### Crystals of space group Cc: minimum direct gap, density and formation energy

The minimum direct gap, density and formation energy given here for 8 crystals of space group Cc are computed values. They come from PBEsol calculations carried out with VASP. The mean atomic mass is given for reference. It is obtained from the formula, not from the calculations.

| crystal | minimum direct gap (eV) | density (g/cm³) | mean atomic mass (u) | formation energy (eV/atom) |
|---|---|---|---|---|
| SiCO4 | 6.81 | 2.8 | 17.35 | −1.901 |
| GeCO4 | 4.47 | 3.7 | 24.77 | −1.345 |
| SnCO4 | 2.51 | 4.5 | 32.45 | −1.260 |
| RbCdH2I3O | 2.60 | 4.1 | 74.57 | −1.112 |
| Al2GaAs3 | 1.39 | 4.2 | 58.08 | −0.391 |
| Al2Te3 | 1.35 | 4.6 | 87.35 | −0.369 |
| InSbSe3 | 1.03 | 5.7 | 94.70 | −0.306 |
| BiSbSe3 | 0.61 | 7.0 | 113.53 | −0.232 |

- Density and minimum direct gap tend to move in opposite directions. Where the density is higher, the minimum direct gap is usually smaller.
- Compare SnCO4 with Al2GaAs3. The density is 4.5 g/cm³ for SnCO4 and 4.2 g/cm³ for Al2GaAs3. The minimum direct gap, however, is 2.51 eV for SnCO4 and 1.39 eV for Al2GaAs3, so that of SnCO4 is larger.
- Of all crystals listed, SiCO4 has the largest minimum direct gap (6.81 eV). BiSbSe3 has the smallest minimum direct gap (0.61 eV).
- 3 crystals in the table contain carbon. Their mean minimum direct gap is 4.60 eV. The remaining crystals average 1.40 eV.
- For SiCO4 6.81 eV, GeCO4 4.47 eV, SnCO4 2.51 eV, the minimum direct gap decreases monotonically. The only change along the series is one element descending its group.